**A look at mean nearest-neighbour distance, longitudinal speed of sound, Debye temperature and Young's modulus in crystals of space group Pm**

Here are 11 crystals of space group Pm with their mean nearest-neighbour distance, longitudinal speed of sound, Debye temperature and Young's modulus. Every value comes from a PET-OMAD-S calculation run in UPET.

```
crystal      mean nearest-neighbour distance (Å)  longitudinal speed of sound (km/s)  elastic Debye temperature (K)  Young's modulus (GPa)
ZnCd4HgTe6                                2.7528                                3.12                          158.7                   38.6
AlIn5Sb4As2                               2.6675                                3.72                          211.6                   57.0
ZrPt3Si3Ge                                2.4790                                4.39                          276.5                  127.6
Pd4SiGe3                                  2.4737                                4.80                          314.8                  133.1
Sc4AlGa3N8                                1.9694                                6.51                          454.9                  117.8
Al4AsP3                                   2.3371                                6.66                          433.2                   90.0
TaNbW2C2N2                                2.1942                                6.77                          601.9                  539.7
HfTi2VSi8                                 2.4902                                6.96                          565.9                  227.1
Si7Ge                                     2.3522                                7.32                          506.7                  120.9
ZrSi4GeN8                                 1.7714                                8.39                          575.6                  162.0
Al3GaInB3N8                               1.7140                                9.14                          808.2                  306.7
```

No crystal in the table exceeds the longitudinal speed of sound of Al3GaInB3N8, at 9.14 km/s, and none falls below that of ZnCd4HgTe6, at 3.12 km/s. There is a clear tendency here for a higher Debye temperature to come with a higher longitudinal speed of sound. Compare TaNbW2C2N2 with Si7Ge. TaNbW2C2N2 has a higher Debye temperature, 601.9 K against 506.7 K, and still its longitudinal speed of sound, at 6.77 km/s, is lower than that of Si7Ge, at 7.32 km/s. Among the 4 crystals that contain nitrogen, the mean longitudinal speed of sound is 7.70 km/s. The remaining crystals average 5.28 km/s.